This table holds calculated maximum atomic spin moment, mean nearest-neighbour distance and density for 16 crystals that contain nickel. The method was PBEsol, run in VASP 6.6.1. Mean atomic mass comes from the chemical formula alone. No calculation was needed for it.

| crystal | max. spin moment of an atom (μB) | mean atomic mass (u) | mean nearest-neighbour distance (Å) | density (g/cm³) |
|---|---|---|---|---|
| MnInNiAu (P-43m) | 3.615 | 106.36 | 2.61 | 11.44 |
| FeNi2O4 (spinel) | 3.367 | 33.89 | 1.90 | 5.91 |
| Mn5Co3NiPt (P4mm) | 3.317 | 70.53 | 2.48 | 9.79 |
| FeNiPd2 (P2/m) | 3.019 | 81.84 | 2.60 | 10.47 |
| Fe5Co4Ni (P4/mmm) | 2.713 | 57.36 | 2.42 | 8.68 |
| ErNiSb (half-Heusler) | 2.631 | 115.90 | 2.71 | 9.43 |
| Co2Ni3Pd (P3m1) | 1.764 | 66.73 | 2.44 | 9.87 |
| Co2NiAg (R3m) | 1.699 | 71.11 | 2.45 | 9.79 |
| Co6NiCu (Pm) | 1.617 | 59.48 | 2.43 | 9.42 |
| K2NiO2 (I4/mmm) | 1.199 | 33.78 | 2.09 | 2.89 |
| Co2NiB (Pnma) | 1.127 | 46.84 | 2.01 | 8.60 |
| NiPd (P4mm) | 0.787 | 82.56 | 2.52 | 10.90 |
| Ni3Pd (C2/m) | 0.715 | 70.62 | 2.47 | 10.18 |
| VNiAs2 (Pmn2_1) | 0.708 | 64.87 | 2.39 | 7.52 |
| Ni7Ru (Im-3m) | 0.707 | 63.99 | 2.42 | 9.75 |
| Ni2Cu2Ru (I4/mmm) | 0.505 | 69.11 | 2.47 | 10.01 |

On the whole, a crystal with a higher density also has a larger mean nearest-neighbour distance. This is a tendency, not a law. Ni3Pd is an exception. Its density is higher than that of ErNiSb (10.18 g/cm³ against 9.43 g/cm³). Yet its mean nearest-neighbour distance is smaller: 2.47 Å against 2.71 Å. MnInNiAu has the highest density in the table, at 11.44 g/cm³. K2NiO2 has the lowest density, at 2.89 g/cm³.